## Calculated effective hole mass and minimum direct gap of crystals of four elements

We calculated the effective hole mass and minimum direct gap of 6 crystals of four elements with PBEsol as implemented in VASP, and the values are collected in the table. Before the properties were calculated, each structure had been relaxed at the PBE level.

```
crystal     structure  hole mass (mₑ)  minimum direct gap (eV)
Cd3TeSeS         Imm2            0.12                      0.3
Zn6Te2SeS3       P31m            0.25                      0.6
LuYSe2F2         R-3m            0.41                      2.7
Rb2KScH6        Fm-3m            1.56                      2.8
La2SnPbO6         R-3            1.98                      2.9
LiPbIO           C2/m            2.74                      2.4
```

With 2.74 mₑ, LiPbIO showed the largest effective hole mass of all entries. At the other end, the effective hole mass of Cd3TeSeS was 0.12 mₑ. A tendency was seen for the minimum direct gap to be larger in crystals with a larger effective hole mass.

Compared with Rb2KScH6, LiPbIO had a larger effective hole mass (2.74 mₑ against 1.56 mₑ) but a smaller minimum direct gap (2.4 eV against 2.8 eV), contrary to the trend. Grouping the crystals showed that the 3 that contain selenium had an average effective hole mass of 0.26 mₑ, while the remaining ones had an average of 2.09 mₑ.